**Films with (11-20) faces: calculated surface energy, mean nearest-neighbour distance and band gap**

Calculated values of the surface energy, mean nearest-neighbour distance and band gap are reported here for 9 films with (11-20) faces. All calculations were carried out in the unnamed plane-wave code at the r2SCAN+rVV10 level.

| crystal | crystal structure | film | surface energy (J/m²) | mean nearest-neighbour distance (Å) | band gap (eV) |
|---|---|---|---|---|---|
| LiOsO3(11-20) | R-3c | 5.1 Å | 1.62 | 1.862 | 0.00 |
| InCu2Sb(11-20) | P-6m2 | 12.6 Å | 1.08 | 2.568 | 0.00 |
| Ti2CoNi2Si4(11-20) | P3m1 | 5.8 Å | 2.38 | 2.288 | 0.00 |
| CdPbTe2(11-20) | R-3m | 6.7 Å | 0.54 | 2.914 | 0.32 |
| SnPbSeS(11-20) | R3m | 10.7 Å | 0.47 | 2.667 | 0.61 |
| RbPb2AsBr2(11-20) | P-6m2 | 8.6 Å | 0.36 | 3.014 | 1.02 |
| HgZnTe2(11-20) | R3m | 4.5 Å | 0.27 | 2.620 | 1.91 |
| Zn2AsBr(11-20) | R3m | 6.1 Å | 0.40 | 2.377 | 1.95 |
| MgCN2(11-20) | P6_3/mmc | 8.1 Å | 1.00 | 1.444 | 3.56 |

A tendency is seen for the surface energy to fall as the band gap rises: a larger band gap mostly goes with a lower surface energy. An exception is found in MgCN2(11-20) and RbPb2AsBr2(11-20): the band gap of MgCN2(11-20) is larger (3.56 eV against 1.02 eV), yet its surface energy is higher (1.00 J/m² against 0.36 J/m²).